For 8 films that contain titanium, the table gives the mean nearest-neighbour distance and density of states near the Fermi level as calculated with LDA in VASP 6.6.1.

\begin{tabular}{lrrrr}
\hline
crystal & crystal structure & film & mean nearest-neighbour distance (Å) & DOS within 0.2 eV of the Fermi level (states/eV per atom) \\
\hline
Ti2Ag(001) & I4/mmm & 17.8 Å & 2.78 & 1.29 \\
HfTi2(110) & C2/m & 5.7 Å & 2.67 & 1.23 \\
TiSi(100) & Cmmm & 9.0 Å & 2.60 & 0.78 \\
TiSi2(001) & – & 8 Å, Ti at the surface & 2.49 & 0.75 \\
HfTiSi2(010) & P2\_1/m & 5.5 Å & 2.46 & 0.53 \\
TiN(001) & rock salt & 4.2 Å & 2.02 & 0.52 \\
TiNb2Al9(100) & C2/m & 13.6 Å & 2.66 & 0.52 \\
MgTiB4(11-20) & P6/mmm & 6.0 Å & 1.89 & 0.44 \\
\hline
\end{tabular}

On the whole, the mean nearest-neighbour distance rises with the density of states near the Fermi level, though not in every case. The tendency does not hold for TiSi2(001) and TiNb2Al9(100): the density of states near the Fermi level of TiSi2(001) is higher (0.75 states/eV per atom against 0.52 states/eV per atom), but its mean nearest-neighbour distance, 2.49 Å, is smaller than that of TiNb2Al9(100), 2.66 Å. At the extremes of density of states near the Fermi level stand Ti2Ag(001) with 1.29 states/eV per atom and MgTiB4(11-20) with 0.44 states/eV per atom.